### Results of a calculation of Poisson's ratio, longitudinal speed of sound, minimum optical phonon frequency and elastic constant C44 for crystals of space group P4/mmm

The following table gives calculated values of Poisson's ratio, longitudinal speed of sound, minimum optical phonon frequency and elastic constant C44 for 10 crystals of space group P4/mmm. The calculations were carried out in UPET 0.3.1 at the PET-OMat-S level.

```
crystal     Poisson's ratio  longitudinal speed of sound (km/s)  min. optical phonon at Γ (cm⁻¹)  C44 (GPa)
Lu5Y2GaN8             0.197                                 5.9                           -197.9        124
MnFeCo2               0.262                                 5.9                            162.6        115
TaNbC2                0.266                                 6.9                            165.9        130
TaCo6W                0.267                                 5.7                            121.1        169
NbAl2Co               0.298                                 6.6                            123.4        101
LiAl3Ni12             0.309                                 6.0                             87.2        120
CsLaSn2S6             0.312                                 4.3                            -89.7         19
Cs2CdPbBr6            0.313                                 2.7                            -26.4          5
KLaSn2S6              0.330                                 4.5                            -80.5         17
CoPdSi2               0.431                                 5.2                             36.3         18
```

Crystals with a higher minimum optical phonon frequency tend to have a higher longitudinal speed of sound as well, although the trend is not strict. One pair that departs from this trend is Cs2CdPbBr6 and Lu5Y2GaN8. Although the minimum optical phonon frequency of Cs2CdPbBr6 is higher (-26.4 cm⁻¹ compared with -197.9 cm⁻¹), its longitudinal speed of sound of 2.7 km/s is lower than the 5.9 km/s found for Lu5Y2GaN8. Of all the crystals listed, TaNbC2 shows the highest minimum optical phonon frequency (165.9 cm⁻¹) and Lu5Y2GaN8 the lowest (-197.9 cm⁻¹). The table below gives the computed phonon frequencies. By convention, an imaginary frequency is entered as a negative number, and its appearance shows that the structure is not stable in this form.